The change in volume per atom and distance to the site's neighbours given here for 8 point defects in crystals that contain selenium come from PET-MAD-S 1.6 calculations in UPET.

| crystal | crystal structure | defect | change in volume (%) | mean distance to neighbours (Å) |
|---|---|---|---|---|
| Na2LiCuSe2 | P-6m2 | As-doped, cell of 54 atoms | 0.30 | 2.3195 |
| CaSeO4 | I4_1/a | Cd-doped, cell of 24 atoms | −1.03 | 2.4451 |
| In2Cu2Se3S | C2 | 8.33% As | −0.14 | 2.4578 |
| PdTeSe | P3m1 | S-doped, cell of 27 atoms | −0.67 | 2.4821 |
| Cu3AsSe4 | I-42m | Sb-doped, cell of 32 atoms | 1.23 | 2.5562 |
| ZnCdTeSe | Cm | 16.7% Al | 0.84 | 2.5958 |
| Pb8Te4Se3S | C2/m | 12.5% Bi | 0.40 | 3.1852 |
| SnPb2Se3 | P-3m1 | Te-doped, cell of 24 atoms | 1.59 | 3.1892 |

Where the distance to the site's neighbours is larger, the change in volume per atom is mostly larger as well. S-doped PdTeSe and As-doped Na2LiCuSe2 run against the tendency. S-doped PdTeSe has the larger distance to the site's neighbours, 2.4821 Å against 2.3195 Å, yet the smaller change in volume per atom, −0.67 % against 0.30 %. The same reversal holds for Pb8Te4Se3S with 12.5% Bi relative to Sb-doped Cu3AsSe4: a larger distance to the site's neighbours (3.1852 Å against 2.5562 Å) together with a smaller change in volume per atom (0.40 % against 1.23 %). The change in volume per atom ranges from −1.03 % for Cd-doped CaSeO4 to 1.59 % for Te-doped SnPb2Se3. The distance to the site's neighbours of Pb8Te4Se3S with 12.5% Bi (3.1852 Å) nearly matches that of Te-doped SnPb2Se3 (3.1892 Å), while the change in volume per atom differs clearly, 0.40 % against 1.59 %.